The values in the following table, the density of states near the Fermi level and substitution energy of 11 point defects in crystals that contain silicon, were obtained from PBE calculations in SIESTA.

```
crystal     crystal structure                      defect  DOS within 0.4 eV of the Fermi level (states/eV per atom)  substitution energy (eV)
Pt3IrSi4                   Pm  Sb-doped, cell of 32 atoms                                                       0.25                       1.9
Ti3NbSi8                   Cm  Mn-doped, cell of 24 atoms                                                       0.38                       1.9
Co2PdPtSi2              P-4m2  In-doped, cell of 24 atoms                                                       0.42                       1.5
Si4Ge3C                 P-43m  Bi-doped, cell of 32 atoms                                                       0.15                       1.4
NbSiC2                   P3m1  As-doped, cell of 32 atoms                                                       0.31                       1.2
Ta2Si                  I4/mcm  Ge-doped, cell of 24 atoms                                                       0.60                       1.0
TiSi                     Cmmm  Sc-doped, cell of 32 atoms                                                       0.62                       0.2
CoNiSi4                P4/mmm  Pt-doped, cell of 24 atoms                                                       0.21                       0.2
Ti2MoSi6                 C222  Nb-doped, cell of 36 atoms                                                       0.32                      -0.2
Hf5Si3N              P6_3/mcm  Ti-doped, cell of 36 atoms                                                       0.38                      -0.3
ZnSiCS                    R3m   N-doped, cell of 28 atoms                                                       0.18                      -2.3
```

Knowing the density of states near the Fermi level of one of these crystals tells us little about its substitution energy.

Here the defects carry no charge, and the energies refer to exchanging atoms with the pure elements.